# Table of elastic constant C11 and formation energy: crystals of two elements

The table collects calculated elastic constant C11 and formation energy for 12 crystals of two elements. The method was r2SCAN, and the program VASP 6.6.1.

| crystal | structure | C11 (GPa) | formation energy (eV/atom) |
|---|---|---|---|
| Au7W | Fm-3m | 190.65 | 0.4043 |
| Be2Ge | antifluorite | 152.90 | 0.2231 |
| TaW | CsCl type | 368.02 | -0.0941 |
| GeS | rock salt | 187.95 | -0.1519 |
| Hf2Co | I4/mcm | 199.68 | -0.2345 |
| CoSi | CsCl type | 311.98 | -0.3509 |
| InPd3 | Cu3Au type | 189.75 | -0.4675 |
| SrPb2 | CdI2 type | 64.50 | -0.5290 |
| InS | rock salt | 72.94 | -0.5378 |
| YGa2 | P6/mmm | 200.94 | -0.7871 |
| VN | rock salt | 653.25 | -1.1830 |
| ScN | zinc blende | 179.48 | -1.8676 |

The highest formation energy in the table belongs to Au7W, at 0.4043 eV/atom, and the lowest to ScN, at -1.8676 eV/atom. The formation energy and the elastic constant C11 of these crystals do not appear to be related in any clear way.